## Density of states near the Fermi level and net spin moment per atom of films with (10-10) faces

This table summarises the density of states near the Fermi level and net spin moment per atom of 9 films with (10-10) faces. The values are not measured but were calculated with LDA in FLEUR. The geometries were not optimised in this step, having previously been relaxed with PBEsol.

\begin{tabular}{lrrrr}
\hline
crystal & crystal structure & film & DOS within 0.2 eV of the Fermi level (states/eV per atom) & net moment per atom (μB) \\
\hline
Ni(10-10) & hcp & 10.6 Å & 1.9 & 0.629 \\
Zr3Ti(10-10) & – & 11 Å, Ti at the surface & 1.7 & 0.000 \\
FeNi(10-10) & R-3m & 5.7 Å & 1.2 & 1.671 \\
MnSb(10-10) & – & 10 Å, Sb at the surface & 1.0 & 1.410 \\
Mn3BiSb2(10-10) & – & 10 Å, Bi at the surface & 0.9 & 1.431 \\
CrPtSbP(10-10) & – & 7 Å, P at the surface & 0.7 & 0.744 \\
CrPtSbAs(10-10) & – & 7 Å, As at the surface & 0.6 & 0.770 \\
CrPtBiSb(10-10) & – & 7 Å, Bi at the surface & 0.6 & 0.761 \\
CrPtSb2(10-10) & – & 7 Å, Sb at the surface & 0.5 & 0.767 \\
\hline
\end{tabular}

FeNi(10-10) stands at the upper end of the range, with a net spin moment per atom of 1.671 μB, and Zr3Ti(10-10) at the lower end, with 0.000 μB. The table offers no clear connection between the density of states near the Fermi level of a crystal and its net spin moment per atom.